## Table of computed mean nearest-neighbour distances for crystals of space group Pm

This table gives calculated values of the mean nearest-neighbour distances for 16 crystals of space group Pm. The calculations used PBEsol and were carried out in the unnamed code. The mean atomic mass given in the table is not a result of the calculations. It follows directly from the chemical formula.

| crystal | mean atomic mass (u) | mean nearest-neighbour distance (Å) |
|---|---|---|
| Ni3Au3Sn2 | 125.6 | 2.5883 |
| La2LuScO6 | 59.4 | 2.1231 |
| Ti3VSi3Ge | 43.9 | 2.5462 |
| ScRh6Te2C2 | 85.6 | 2.1524 |
| Zr2Si3GeN8 | 32.2 | 1.7989 |
| Nb3Al3N8 | 33.7 | 1.8938 |
| MnCoB2P2 | 32.9 | 2.0135 |
| In6SbAs3P2 | 91.4 | 2.6043 |
| GdY3Ga4O12 | 44.7 | 2.0312 |
| HfTiMo2Si8 | 53.6 | 2.4900 |
| Hf3Ni4Si | 99.8 | 2.4774 |
| Ni5Pt2IrSi8 | 68.8 | 2.3010 |
| In4Ag3Sb | 113.1 | 2.8052 |
| NiPt3Si3Ge | 100.1 | 2.3786 |
| Li4Hg2SiGeO8 | 41.1 | 1.8300 |
| Ag3Pd3Sn2 | 110.0 | 2.7833 |

The largest mean nearest-neighbour distance in the table belongs to In4Ag3Sb, with 2.8052 Å. The smallest mean nearest-neighbour distance is that of Zr2Si3GeN8, with 1.7989 Å. In general, the mean atomic mass tends to be higher where the mean nearest-neighbour distance is larger.

A counterexample is provided by Ti3VSi3Ge and ScRh6Te2C2. With a mean nearest-neighbour distance of 2.5462 Å, Ti3VSi3Ge exceeds the 2.1524 Å of ScRh6Te2C2 in this respect, yet its mean atomic mass is lower: 43.9 u, as opposed to 85.6 u for ScRh6Te2C2. HfTiMo2Si8 and Hf3Ni4Si have nearly the same mean nearest-neighbour distance, 2.4900 Å and 2.4774 Å, yet their mean atomic masses differ clearly, at 53.6 u and 99.8 u.